## Table of density of states near the Fermi level and work function for films that contain copper

For 16 films that contain copper, the density of states near the Fermi level and work function were calculated with PBE+D3(BJ) in CP2K 2026.2 and collected in the table below. Before these calculations, all structures had been relaxed using PBEsol.

```
crystal          crystal structure    film  DOS within 0.2 eV of the Fermi level (states/eV per atom)  work function (eV)
Cu3Sn(100)                    Pmmn   8.5 Å                                                       0.27               4.591
Al3Cu(10-10)                 P-3m1   7.2 Å                                                       0.30               4.120
CuAsS(010)                    Pnma   7.5 Å                                                       0.31               5.027
MgCuBi(110)           half-Heusler   6.7 Å                                                       0.33               4.227
Al3Cu2(010)                   C2/m   8.7 Å                                                       0.36               4.178
Cu2AgAuSn2(100)               I4mm   8.2 Å                                                       0.37               4.391
Al5Cu3Ag2(010)                C2/m   8.3 Å                                                       0.38               4.670
CuAuSn2(010)                  Imm2  10.5 Å                                                       0.45               4.517
BaCu2As2(101)               I4/mmm   7.9 Å                                                       0.45               4.295
CuAu5Sn6(10-10)              P-3m1  11.2 Å                                                       0.49               4.381
LaCu2Sn2(100)               P4/nmm   8.9 Å                                                       0.54               3.989
LuInCu2(110)               Heusler   6.8 Å                                                       0.58               3.843
CuO(101)                  P4_2/mmc   7.6 Å                                                       0.67               5.422
LaCu2(10-11)                P6/mmm  10.5 Å                                                       0.78               2.553
ZnCuSe2(11-20)                 R3m   3.9 Å                                                       0.82               5.702
CuAgO4(110)                   Imma   8.1 Å                                                       0.89               7.001
```

The density of states near the Fermi level and the work function showed no evident connection among these crystals. The work function ranged from 2.553 eV for LaCu2(10-11) to 7.001 eV for CuAgO4(110).